Using CP2K with PBE+D3(BJ), we computed the ionisation energy, electron affinity and band gap of 11 sheets that contain sulfur, and the table reports the results.

| crystal | form | ionisation energy (eV) | electron affinity (eV) | band gap (eV) |
|---|---|---|---|---|
| Sn2Se3S | 2 layers | 6.0 | 5.336 | 0.7 |
| Sn3Se2S4 | single layer | 6.3 | 5.297 | 1.0 |
| Al8Te2Se5S | single layer | 5.6 | 3.788 | 1.8 |
| GaS | 3 layers | 5.7 | 3.874 | 1.9 |
| Sn3Se4S2 | single layer | 6.0 | 5.233 | 0.8 |
| MgAl2S4 | 2 layers | 5.5 | 3.501 | 2.0 |
| Ga4TeSe2S | 2 layers | 5.0 | 3.683 | 1.3 |
| InS | turned 180°, S over a hollow | 6.2 | 4.858 | 1.3 |
| In2S3 | parallel, S over S | 6.9 | 5.923 | 1.0 |
| In2TeS | single layer | 5.2 | 3.623 | 1.6 |
| Sb2S3 | single layer | 6.1 | 4.757 | 1.4 |

Crystals with a larger electron affinity tend to have a smaller band gap, although the trend is not strict. GaS runs against this trend. Its electron affinity is larger than that of Ga4TeSe2S (3.874 eV against 3.683 eV), yet its band gap is larger (1.9 eV against 1.3 eV).

Of all entries, MgAl2S4 shows the largest band gap and Sn2Se3S the smallest, at 2.0 eV and 0.7 eV respectively. Averaged over the 3 crystals that contain tin, the band gap is 0.8 eV. For the remaining crystals, the average is 1.5 eV.